Below, the densities of states near the Fermi level of 12 crystals that contain hafnium are shown. These values were obtained from PBEsol calculations in Elk 10.4.9. Unlike the other columns, the mean atomic mass is taken from the formula. No calculation is needed for it.

| crystal | DOS within 0.2 eV of the Fermi level (states/eV per atom) | mean atomic mass (u) |
|---|---|---|
| HfTi (Pmm2) | 0.90 | 113.2 |
| HfTaN2 (P-3m1) | 0.40 | 96.9 |
| HfWN2 (P-6m2) | 0.17 | 97.6 |
| HfTiN (Cmmm) | 0.45 | 80.1 |
| Hf3Ag (Cu3Au type) | 1.41 | 160.8 |
| Zr2Hf2C3N (R-3m) | 0.15 | 73.7 |
| ZrHfC2 (R-3m) | 0.15 | 73.4 |
| HfMo2 (cubic Laves) | 0.52 | 123.5 |
| HfTaWC3 (P3m1) | 0.34 | 96.6 |
| ZrHfMo4 (F-43m) | 0.54 | 108.9 |
| HfZn2 (cubic Laves) | 1.12 | 103.1 |
| HfTiTaNbN4 (P2/m) | 0.38 | 69.5 |

A tendency is seen between mean atomic mass and density of states near the Fermi level. Where the mean atomic mass is higher, the density of states near the Fermi level is mostly higher too. One exception is HfWN2 compared with HfTiN: HfWN2 has the higher mean atomic mass of the two (97.6 u against 80.1 u), yet its density of states near the Fermi level is lower (0.17 states/eV per atom against 0.45 states/eV per atom). If only the 3 crystals that contain carbon are taken, the mean density of states near the Fermi level is 0.21 states/eV per atom. For the others, the mean is 0.65 states/eV per atom.